This table covers 10 crystals that contain phosphorus. Its columns hold the effective hole mass, minimum direct gap and density, which we obtain from r2SCAN+D3(BJ) calculations in the unnamed code.

```
crystal            hole mass (mₑ)  minimum direct gap (eV)  density (g/cm³)
Al7As6P (R3)                  0.3                    2.355             3.57
Al3Ga2InP6 (P31m)             0.3                    2.132             3.44
Al4AsP3 (Cm)                  0.3                    2.052             2.75
Ga5AsP4 (Imm2)                0.3                    1.826             4.45
PH2SeC8F3 (P-1)               2.3                    1.677             2.31
AlGa2In3P6 (Cm)               0.3                    1.552             4.26
Cs4CdAsP (R3m)                1.3                    1.280             3.88
ScPSe2S2 (C2)                 1.2                    1.270             3.40
As3PS6 (Pm)                   0.6                    0.832             3.39
In4AsP3 (Cm)                  0.1                    0.825             5.00
```

Knowing the density of a crystal in this table tells us little about its minimum direct gap. For Al3Ga2InP6 and ScPSe2S2, the density is almost equal at 3.44 g/cm³ and 3.40 g/cm³, whereas the minimum direct gap comes to 2.132 eV and 1.270 eV. Al7As6P has the largest minimum direct gap in the table, 2.355 eV, and In4AsP3 has the smallest minimum direct gap, 0.825 eV. On average, the minimum direct gap is 2.023 eV for the 4 crystals that contain aluminium and 1.285 eV for the others.